## The band gaps of crystals with the cubic perovskite structure that contain bromine

This table brings together 8 crystals with the cubic perovskite structure that contain bromine and their band gaps. The numbers come from LDA (VWN) calculations run in FLEUR MaX-R8.1. For the geometry, we relied on structures that had already been relaxed with r2SCAN. The mean atomic mass is not a result of the calculations. It follows directly from the formula.

| crystal | band gap (eV) | mean atomic mass (u) |
|---|---|---|
| TlHgBr3 | 0.00 | 129 |
| CsPbBr3 | 1.53 | 116 |
| RbHgBr3 | 0.00 | 105 |
| CsSnBr3 | 0.44 | 98 |
| CsCdBr3 | 0.47 | 97 |
| KHgBr3 | 0.00 | 96 |
| NaHgBr3 | 0.00 | 93 |
| CsGeBr3 | 0.58 | 89 |

Sorting by mean atomic mass leaves the band gap scattered without a clear pattern. The mean band gap is 0.00 eV among the 4 crystals that contain mercury, compared with 0.76 eV among the rest. Here is a series in which a single element moves down its group: CsGeBr3 0.58 eV, CsSnBr3 0.44 eV, CsPbBr3 1.53 eV. The band gap follows no steady direction.